The following table contains density of states near the Fermi level and work function for 9 films that contain carbon. The values were calculated with the unnamed plane-wave code at the r2SCAN level. The geometries used here had been relaxed with PBEsol.

```
crystal,crystal structure,film,DOS within 0.2 eV of the Fermi level (states/eV per atom),work function (eV)
TaSiC2(11-20),P3m1,4.8 Å,0.2,4.266
Th3B2C3(110),P2/m,5.2 Å,0.3,2.203
HfTa4C5(100),C2/m,13.7 Å,0.3,4.479
Ti2CN(010),C2/m,7.5 Å,0.3,3.527
TiTaCN(11-20),R3m,4.6 Å,0.4,3.812
Ti3NbCN3(11-20),R3m,6.0 Å,0.5,3.423
Hf2V2CN3(010),C2/m,6.1 Å,0.6,3.570
Nb2Cr2CN(010),P2_1/m,9.1 Å,0.6,3.923
TiAlMoC(11-20),P-3m1,6.0 Å,0.7,3.612
```

Of all entries, the density of states near the Fermi level is highest for TiAlMoC(11-20) (0.7 states/eV per atom) and lowest for TaSiC2(11-20) (0.2 states/eV per atom). Within this set of crystals, the density of states near the Fermi level shows no evident dependence on the work function. A close match in the work function is found between Ti2CN(010) and Hf2V2CN3(010) (3.527 eV and 3.570 eV). Their densities of states near the Fermi level, 0.3 states/eV per atom and 0.6 states/eV per atom, are clearly apart. When the 3 crystals that contain tantalum are taken separately, their mean density of states near the Fermi level is 0.3 states/eV per atom, against 0.5 states/eV per atom for all others.